Calculated with r2SCAN+D3(BJ) in GPAW 26.7.0, the minimum direct gap, density and mean nearest-neighbour distance of 17 crystals that contain calcium are set out below. Mean atomic masses are taken from the formulae and do not come from the calculations.

```
crystal              mean atomic mass (u)  minimum direct gap (eV)  density (g/cm³)  mean nearest-neighbour distance (Å)
CaC2 (I4/mmm)                        21.4                      2.7              2.3                                 1.69
CaMg2Cl6 (C2/m)                      33.5                      5.7              2.3                                 2.52
Rb2CaH2Cl2 (P4/mmm)                  40.6                      4.2              2.4                                 2.67
Ca2BrCl3 (P3m1)                      44.4                      5.9              2.6                                 2.77
CaS (rock salt)                      36.1                      3.6              2.6                                 2.84
Ca3SbP (Pmm2)                        54.6                      0.8              2.7                                 2.92
CaMg2PN (P4/mmm)                     26.7                      0.8              2.7                                 2.31
CaAl2C2 (P-3m1)                      23.6                      2.3              3.1                                 2.17
CaO (rock salt)                      28.0                      4.6              3.4                                 2.39
Ca3BiP (Pmm2)                        72.0                      0.3              3.4                                 2.93
CaMg2AsN (P4/mmm)                    35.5                      0.5              3.5                                 2.34
CaSe (rock salt)                     59.5                      3.5              3.8                                 2.95
CaMg2SbN (P4/mmm)                    44.9                      0.5              4.1                                 2.41
CaZn2P2 (P-3m1)                      46.6                      1.5              4.2                                 2.51
CaTe (rock salt)                     83.8                      3.0              4.4                                 3.17
BaCaO2 (P-6m2)                       52.4                      3.3              5.1                                 2.53
CaPbO2 (P-6m2)                       69.8                      2.3              7.5                                 2.46
```

The values of mean nearest-neighbour distance span the interval between CaC2, with 1.69 Å, and CaTe, with 3.17 Å. The mean nearest-neighbour distances and mean atomic masses broadly rise together: crystals with a larger mean nearest-neighbour distance mostly show a higher mean atomic mass.

Compare CaS with CaPbO2: the mean nearest-neighbour distance is 2.84 Å for CaS and 2.46 Å for CaPbO2, so larger for CaS, whereas the mean atomic mass of CaS, 36.1 u, is lower than that of CaPbO2, 69.8 u. Down the group the mean nearest-neighbour distance increases without interruption (CaMg2PN 2.31 Å, CaMg2AsN 2.34 Å, CaMg2SbN 2.41 Å).